# Crystals of space group P-3m1 and their elastic constant C11, maximum zone-centre phonon frequency without LO shift and formation energy

We calculated the elastic constant C11, maximum zone-centre phonon frequency without LO shift and formation energy of 11 crystals of space group P-3m1 with PET-OMat-S in UPET 0.3.1. The results are collected in the table below.

```
crystal    C11 (GPa)  max. phonon at Γ, no LO shift (cm⁻¹)  formation energy (eV/atom)
ZrHf2CN2       437.6                                600.71                      -1.583
TiCrWN3        435.9                                574.65                      -0.717
Zr4BS2N        256.2                                567.46                      -1.462
TaW3N4         627.6                                551.04                      -0.478
VFe2N3         353.6                                478.74                      -0.207
Nb2InAsS4      131.1                                419.13                      -0.758
Ni2IrSi6       194.1                                372.26                      -0.393
Mg3Te2Se        93.3                                281.40                      -0.931
Eu4HgSnS6       63.1                                227.78                      -1.493
NiAgSn2        102.8                                208.70                      -0.109
In4Cu7Au       140.7                                185.63                       0.045
```

The table shows a tendency for the elastic constant C11 to increase with the maximum zone-centre phonon frequency without LO shift. Some crystals do not fit this tendency. Mg3Te2Se and In4Cu7Au do not follow this tendency. Mg3Te2Se has the higher maximum zone-centre phonon frequency without LO shift (281.40 cm⁻¹ against 185.63 cm⁻¹), but its elastic constant C11 is lower (93.3 GPa against 140.7 GPa). A further exception is TiCrWN3 compared with TaW3N4. The maximum zone-centre phonon frequency without LO shift of TiCrWN3 is higher (574.65 cm⁻¹ versus 551.04 cm⁻¹), while its elastic constant C11 is lower (435.9 GPa versus 627.6 GPa). For the 5 crystals that contain nitrogen, the mean maximum zone-centre phonon frequency without LO shift is 554.52 cm⁻¹, compared with 282.48 cm⁻¹ for the others. ZrHf2CN2 has the highest maximum zone-centre phonon frequency without LO shift, 600.71 cm⁻¹. In4Cu7Au has the lowest, 185.63 cm⁻¹. Keep in mind that a calculated crystal is not necessarily one that can be made. Some of the crystals here exist only on paper.